This table covers 10 crystals that contain chlorine. Its columns hold the density and formation energy, which we obtain from PET-OMat-S+D3(BJ) calculations in UPET. The formula fixes the mean atomic mass, so no calculation enters it.

| crystal | density (g/cm³) | formation energy (eV/atom) | mean atomic mass (u) |
|---|---|---|---|
| Hf2BrN2Cl (Pmm2) | 6.919 | -1.9867 | 83 |
| Na2La2NCl5 (I4/mmm) | 3.157 | -1.9049 | 52 |
| HfTi3N4Cl4 (Cmm2) | 4.214 | -1.7954 | 43 |
| ZrTi3N4Cl4 (Cmm2) | 3.489 | -1.7749 | 36 |
| CsTlICl (P4mm) | 4.573 | -1.5176 | 125 |
| Ca4Cd4As3PCl4 (P-6m2) | 3.761 | -1.1280 | 63 |
| ZnSCl (P2_1/m) | 3.921 | -0.8400 | 44 |
| CdSCl (P2_1/m) | 4.465 | -0.8314 | 60 |
| Bi4Se3SCl4 (Pm) | 6.364 | -0.8064 | 104 |
| ZnPbNCl (P3m1) | 5.955 | -0.2937 | 81 |

Crystals with a higher mean atomic mass mostly have a higher density as well. Compare Na2La2NCl5 and HfTi3N4Cl4. The mean atomic mass of Na2La2NCl5 is higher, 52 u against 43 u, but its density is lower: 3.157 g/cm³ against 4.214 g/cm³. We see that Na2La2NCl5 is less dense than HfTi3N4Cl4 despite its heavier atoms. Each atom of Na2La2NCl5 takes up 27.09 Å³, while each atom of HfTi3N4Cl4 takes up 17.07 Å³. Because density is mass per atom divided by volume per atom, the larger volume decides the outcome. The density is highest for Hf2BrN2Cl and lowest for Na2La2NCl5: 6.919 g/cm³ against 3.157 g/cm³.